### Table of density, bulk modulus and elastic constant C44 for crystals that contain silicon

The values in the table are computed ones: the density, bulk modulus and elastic constant C44 of 18 crystals that contain silicon, from MACE-MPA-0 runs in MACE.

```
crystal                    density (g/cm³)  bulk modulus (GPa)  C44 (GPa)
In4Si3O12 (I-43d)                      4.9               72.78         30
RuSi (CsCl type)                       8.5              308.41         90
CaSiO3 (cubic perovskite)              4.1              224.64        229
Ta3Co3SiGe2 (P-6)                     11.9              215.53        128
HfSi4Ge2C3 (I-4m2)                     5.2              109.47         27
Fe4Si3Ge (R3)                          7.0              172.47        120
Co4NiSi10 (R-3m)                       4.9              188.38         60
ZrAlSiC (P4/mmm)                       4.2              112.72         10
YTaCu2Si4 (P4mm)                       6.7              127.94         90
ZnSiO3 (R-3c)                          4.2              106.36         25
SiGePbC (P3m1)                         6.7               65.71         10
NbCrSiC (P4/mmm)                       6.2              124.97          9
MgAg2SiSe4 (I-4)                       4.7               46.99         15
TiNiSi (half-Heusler)                  5.2              142.03         80
NbCo6Si6 (P6/mmm)                      6.7              208.51         90
Si7C (P-43m)                           2.5               81.35         55
Mg3CdSiSnO8 (R3m)                      4.8              150.16         59
Ni6SiGeSn (P-6)                        8.3              143.98         58
```

The elastic constant C44 spans the range from 9 GPa for NbCrSiC to 229 GPa for CaSiO3. There is a tendency in the table: a higher elastic constant C44 mostly comes with a higher bulk modulus. An example that breaks the trend is In4Si3O12, which has a higher elastic constant C44 than NbCrSiC (30 GPa and 9 GPa) but a bulk modulus that is lower (72.78 GPa and 124.97 GPa). If we split the table into the 5 crystals that contain carbon and the rest, the mean elastic constant C44 comes out at 22 GPa and 83 GPa respectively.